**Films with (010) faces that contain oxygen: ionisation energy, minimum direct gap and mean nearest-neighbour distance**

The table below lists the ionisation energy, minimum direct gap and mean nearest-neighbour distance of 15 films with (010) faces that contain oxygen. All values were calculated with PBE in VASP.

```
crystal	crystal structure	film	ionisation energy (eV)	minimum direct gap (eV)	mean nearest-neighbour distance (Å)
ZnBe3O4(010)	Amm2	6.8 Å	4.380	0.50	1.540
Al2O3(010)	Pnnm	19.4 Å	7.416	3.22	1.728
NbVO5(010)	Cm	3.7 Å	6.869	2.25	1.747
HfGeN2O(010)	Cc	12.5 Å	4.552	1.73	1.827
TiGeO4(010)	Cmmm	6.5 Å	7.829	1.79	1.858
Li2AlGaO4(010)	C2/m	5.8 Å	6.285	3.11	1.866
HfTiO4(010)	P2_1/m	5.5 Å	7.301	3.62	1.869
TaNbO5(010)	P2_1/m	5.8 Å	6.205	2.51	1.875
Li2TaNbO6(010)	Amm2	10.0 Å	7.511	2.98	1.896
ZrTiO4(010)	P2_12_12	10.3 Å	6.704	2.91	1.905
MgZnO2(010)	Pmc2_1	17.0 Å	6.324	2.03	1.957
LuTaO4(010)	Pc	5.1 Å	7.481	3.86	1.963
HfO2(010)	Pca2_1	10.1 Å	7.056	3.59	2.057
Mg3CdO4(010)	C2/m	7.7 Å	4.605	0.83	2.076
La4S5O(010)	Cm	4.3 Å	5.172	2.52	2.574
```

Among these crystals, the mean nearest-neighbour distance is largest for La4S5O(010), where it reaches 2.574 Å. It is smallest for ZnBe3O4(010), at 1.540 Å. In this table, the minimum direct gap and the mean nearest-neighbour distance do not seem to be related in any clear way. TaNbO5(010) and La4S5O(010) have nearly the same minimum direct gap, 2.51 eV and 2.52 eV, but their mean nearest-neighbour distance differs clearly: 1.875 Å against 2.574 Å.